Listed here are 11 films that contain magnesium together with their minimum direct gap, mean nearest-neighbour distance and electron affinity, each obtained from an LDA calculation in VASP 6.6.1.

| crystal | crystal structure | film | minimum direct gap (eV) | mean nearest-neighbour distance (Å) | electron affinity (eV) |
|---|---|---|---|---|---|
| MgTi2O5(001) | Cmcm | 4.9 Å | 3.005 | 1.8010 | 3.522 |
| MgGeN2(100) | Pna2_1 | 5.5 Å | 1.596 | 1.8128 | 3.663 |
| Mg2ZnO3(10-10) | P-3m1 | 5.1 Å | 1.925 | 1.8830 | 4.138 |
| Mg3ZnO4(11-20) | P3m1 | 6.4 Å | 2.369 | 1.8951 | 3.327 |
| MgZn2CdO4(11-20) | P3m1 | 6.5 Å | 1.467 | 1.9176 | 4.717 |
| MgO(001) | rock salt | 4.2 Å | 3.478 | 2.0815 | 2.090 |
| MgHgS2(11-20) | R3m | 4.1 Å | 2.533 | 2.3617 | 3.806 |
| MgSiAs2(110) | I-42d | 10.5 Å | 0.909 | 2.3780 | 4.466 |
| Mg2Ge(110) | antifluorite | 9.0 Å | 0.236 | 2.6920 | 3.744 |
| MgSn2Br6(10-10) | P-31m | 18.2 Å | 1.925 | 2.6946 | 4.174 |
| MgTe(10-10) | wurtzite | 15.8 Å | 2.403 | 2.7269 | 3.604 |

In general, the minimum direct gap tends to be smaller where the electron affinity is larger, though not in every case. MgSn2Br6(10-10) goes against this trend. Its electron affinity is larger than that of Mg2Ge(110), 4.174 eV against 3.744 eV. Yet its minimum direct gap is larger, 1.925 eV against 0.236 eV.